# Results for point defects in crystals that contain cadmium: distance to the site's neighbours and change in volume per atom

The table lists the distance to the site's neighbours and change in volume per atom of 17 point defects in crystals that contain cadmium. All values come from calculations with PBEsol in VASP.

```
crystal      crystal structure                                                             defect  mean distance to neighbours (Å)  change in volume (%)
NaCdSb                    Pnma                                                             25% Te                            3.209                 1.207
CdPb3Te2Se2                R3m                                                           12.5% Sb                            3.086                 0.329
MgCdHgTe3                 P3m1                                         Na-doped, cell of 24 atoms                            2.935                 1.067
Cd                         hcp                                                           6.25% Al                            2.933                −1.961
CdHgSeS                    R3m                                         Te-doped, cell of 28 atoms                            2.770                 1.436
Cd2Hg3Te5                  R3m                                                           16.7% Al                            2.728                −0.612
CdHgTeSe                  Pmm2                                                           12.5% Sb                            2.718                −0.268
CdTe                  wurtzite                                         Al-doped, cell of 36 atoms                            2.681                 0.022
CdS                  rock salt                                         Au-doped, cell of 32 atoms                            2.643                 0.176
Cd6SeS5                   P3m1                                                             20% As                            2.641                 1.583
Cr2CdSe4                spinel                                         In-doped, cell of 28 atoms                            2.628                 0.502
Cd3TeSeS                  P3m1                                                            16.7% P                            2.476                −2.123
CdZnS2                    P3m1                                                           16.7% As                            2.474                 2.031
CdS2                      Pa-3                                         Sb-doped, cell of 24 atoms                            2.416                 2.811
Mg3CdF8                   Cmcm                                         In-doped, cell of 24 atoms                            2.192                 6.285
Mg2ZnCdO4                   Pm  Li-doped, −1% biaxial strain in the (001) plane, cell of 32 atoms                            2.041                −0.129
Mg2ZnCdS2O2                 Pm                                                              25% N                            2.018                 0.679
```

Knowing the change in volume per atom of a crystal here says little about its distance to the site's neighbours. A mean distance to the site's neighbours of 2.178 Å holds for the 3 crystals that contain zinc, against 2.718 Å for the rest.